**Calculated outward shift of the neighbours and density of states near the Fermi level of point defects in crystals that contain copper**

For 9 point defects in crystals that contain copper, the outward shift of the neighbours and density of states near the Fermi level were calculated in the unnamed code with r2SCAN. The results are tabulated here.

<table>
<tr><th>crystal</th><th>crystal structure</th><th>defect</th><th>mean outward shift of neighbours (Å)</th><th>DOS within 0.4 eV of the Fermi level (states/eV per atom)</th></tr>
<tr><td>CaCuO2</td><td>P4/mmm</td><td>Ca-on-Cu antisite, cell of 32 atoms</td><td>0.11</td><td>0.15</td></tr>
<tr><td>CuAsS</td><td>Pnma</td><td>Cu-on-S antisite, cell of 24 atoms</td><td>0.15</td><td>0.17</td></tr>
<tr><td>Cu3Sn</td><td>P6_3/mmc</td><td>Cu-on-Sn antisite, cell of 24 atoms</td><td>-0.12</td><td>0.28</td></tr>
<tr><td>Cu5AgSn2</td><td>Pmm2</td><td>Sn vacancy (site 2 of 2), cell of 31 atoms</td><td>-0.09</td><td>0.28</td></tr>
<tr><td>Al3Cu</td><td>C2/m</td><td>Al-on-Cu antisite, cell of 48 atoms</td><td>0.04</td><td>0.32</td></tr>
<tr><td>Cu2Sb</td><td>P4/nmm</td><td>Cu vacancy (12-fold site), cell of 23 atoms</td><td>-0.04</td><td>0.32</td></tr>
<tr><td>In3Cu8Ag</td><td>R3m</td><td>In vacancy (next to 3 Ag, 12 Cu and 1 In), cell of 35 atoms</td><td>-0.06</td><td>0.35</td></tr>
<tr><td>CuSn</td><td>NiAs type</td><td>Sn-on-Cu antisite, cell of 32 atoms</td><td>0.18</td><td>0.35</td></tr>
<tr><td>TaAlCu2</td><td>P4/mmm</td><td>Al-on-Cu antisite, cell of 32 atoms</td><td>0.02</td><td>0.42</td></tr>
</table>

Range of the outward shift of the neighbours: from -0.12 Å for the Cu-on-Sn antisite in Cu3Sn to 0.18 Å for the Sn-on-Cu antisite in CuSn. No clear relation between the outward shift of the neighbours and the density of states near the Fermi level is seen in this table.